Table of Young's modulus and maximum zone-centre phonon frequency without LO shift for crystals of three elements

Here are the Young's modulus and maximum zone-centre phonon frequency without LO shift of 11 crystals of three elements, as obtained from PET-OMat-S calculations with UPET 0.3.1.

```
crystal    structure  Young's modulus (GPa)  max. phonon at Γ, no LO shift (cm⁻¹)
Al4PN3         P-43m                 210.84                                 560.7
TiNbSi4         Amm2                 219.99                                 436.5
Al3CoCu         P3m1                 189.25                                 369.2
Li6CoPb2       P-62m                  37.03                                 339.5
Ti2AlAg       P4/mmm                 129.48                                 319.0
Fe6CoGe       P4/mmm                 172.45                                 301.0
TiCr2Mo      Heusler                 148.64                                 295.1
TmCo3Ag2      P6/mmm                 139.54                                 260.7
Ni2Pd4Ge3       Amm2                 101.67                                 258.2
Ga5SbAs4          Cm                  88.23                                 248.5
TiTaCu        P4/nmm                 124.38                                 244.7
```

Of all entries, Al4PN3 has the highest maximum zone-centre phonon frequency without LO shift (560.7 cm⁻¹), while the maximum zone-centre phonon frequency without LO shift of TiTaCu is lowest (244.7 cm⁻¹). There is a tendency for the maximum zone-centre phonon frequency without LO shift to be higher where the Young's modulus is higher. An exception to this is TmCo3Ag2 compared with Li6CoPb2. Its Young's modulus is higher (139.54 GPa against 37.03 GPa), and still its maximum zone-centre phonon frequency without LO shift (260.7 cm⁻¹) is lower than that of Li6CoPb2 (339.5 cm⁻¹). The trend also fails for TiCr2Mo and Ti2AlAg. For TiCr2Mo the Young's modulus is 148.64 GPa, against 129.48 GPa for Ti2AlAg, so its Young's modulus is higher. Its maximum zone-centre phonon frequency without LO shift, however, is lower: 295.1 cm⁻¹ compared with 319.0 cm⁻¹.